## Computed net spin moment per atom outside the frozen 4f shells and formation energy of crystals that contain antimony

In this experiment 7 crystals that contain antimony were calculated with PBE+U in VASP, and their net spin moment per atom outside the frozen 4f shells and formation energy are set out below. Only the mean atomic mass is not a computed value. It is given by the formula of each crystal.

```
crystal               mean atomic mass (u)  net moment per atom, without frozen 4f (μB)  formation energy (eV/atom)
Pr2Mn3Sb3O14 (C2/m)                   47.1                                          0.2                       −2.44
Nd2Mn3Sb3O14 (C2/m)                   47.4                                          0.2                       −2.45
Ho2Mn3Sb3O14 (C2/m)                   49.3                                          0.6                       −2.46
Pr3Mn2Sb3O14 (R-3m)                   51.0                                          0.0                       −2.69
Nd2Eu3Sb3 (P6_3/mcm)                 138.7                                          2.9                       −0.96
Sm2Eu3Sb3 (P6_3/mcm)                 140.2                                          2.9                       −0.94
SmEu2Pt7Sb4 (C2/m)                   164.8                                          1.0                       −0.76
```

Of the crystals in the table, SmEu2Pt7Sb4 has the highest formation energy, at −0.76 eV/atom, and Pr3Mn2Sb3O14 the lowest, at −2.69 eV/atom. Sorting the table by net spin moment per atom outside the frozen 4f shells shows the formation energy increasing for the most part.

Ho2Mn3Sb3O14 and Pr2Mn3Sb3O14 do not fit the pattern. With 0.6 μB, Ho2Mn3Sb3O14 has a larger net spin moment per atom outside the frozen 4f shells than Pr2Mn3Sb3O14 with 0.2 μB, yet the formation energy of Ho2Mn3Sb3O14 (−2.46 eV/atom) is lower than that of Pr2Mn3Sb3O14 (−2.44 eV/atom). A mean formation energy of −2.51 eV/atom is found for the 4 crystals that contain oxygen, and of −0.89 eV/atom for the rest.

Calculations such as these leave open whether all of the crystals can be produced. Some exist only on paper.